**Point defects in crystals that contain nitrogen: computed gap between filled and empty levels and maximum atomic spin moment**

Calculations with DD-r2SCANH in VASP 6.6.1 were carried out for 6 point defects in crystals that contain nitrogen, and the resulting gap between filled and empty levels and maximum atomic spin moment are collected in the table. The structures used were not relaxed with the present method but had been relaxed earlier with r2SCAN.

```
crystal  crystal structure                      defect  gap between filled and empty levels (eV)  max. spin moment of an atom (μB)
GaN            zinc blende  Au-doped, cell of 32 atoms                                     0.000                              0.50
Mg3WN4              Pmn2_1   V-doped, cell of 32 atoms                                     1.520                              0.29
Si2N2O              Cmc2_1  Na-doped, cell of 30 atoms                                     2.853                              0.63
ZnSiN2               I-42d  Cu-doped, cell of 40 atoms                                     3.203                              0.68
CuCSN                  R3m                      25% Co                                     3.336                              1.87
Si3N4               P6_3/m  Cr-doped, cell of 28 atoms                                     3.527                              1.98
```

Of all entries, Cr-doped Si3N4 has the largest gap between filled and empty levels, at 3.527 eV, while Au-doped GaN has the smallest gap between filled and empty levels, at 0.000 eV. On the whole, gap between filled and empty levels increases along with maximum atomic spin moment: where the maximum atomic spin moment is larger, the gap between filled and empty levels is usually larger too. A counterexample is given by Au-doped GaN and V-doped Mg3WN4. Although Au-doped GaN has the larger maximum atomic spin moment (0.50 μB against 0.29 μB), a smaller gap between filled and empty levels is obtained for it (0.000 eV against 1.520 eV).